## Defect formation energy and maximum shift of a host atom for a set of point defects in crystals that contain palladium

Table contents: defect formation energy and maximum shift of a host atom of 11 point defects in crystals that contain palladium, from MACE-MPA-0 calculations performed with MACE.

```
crystal      crystal structure                                                       defect  defect formation energy (eV)  max. shift of a host atom (Å)
Al2Pd3                  I4/mmm                                 Al vacancy, cell of 24 atoms                           2.2                           0.07
HfNi2PdGe2                P4mm                          Ni-on-Hf antisite, cell of 24 atoms                           1.8                           0.21
LaZnPd2               P6_3/mmc                                 Zn vacancy, cell of 31 atoms                           1.6                           0.08
PdPt3Si4                    Pm            Pd-on-Si antisite (site 3 of 4), cell of 32 atoms                           0.6                           0.26
CaPdPb                   P-62m  Ca-on-Pd antisite (next to 6 Ca and 3 Pb), cell of 27 atoms                           1.8                           0.48
MnPd                 CsCl type                          Mn-on-Pd antisite, cell of 32 atoms                           2.0                           0.02
NiPd2IrGe2               P-4m2                                 Pd vacancy, cell of 23 atoms                           1.1                           0.14
LiGa2Pd                Heusler                                 Li vacancy, cell of 31 atoms                           0.5                           0.12
Ni2Pd3PtSi3               Amm2                   Pd vacancy (site 2 of 2), cell of 35 atoms                           1.6                           0.19
Cu3Au4PdSn4               C2/m            Sn-on-Cu antisite (site 1 of 3), cell of 36 atoms                           0.5                           0.16
Pd3Pt               Cu3Au type                                 Pd vacancy, cell of 31 atoms                           1.2                           0.06
```

Maximum shift of a host atom and defect formation energy show no systematic correlation here.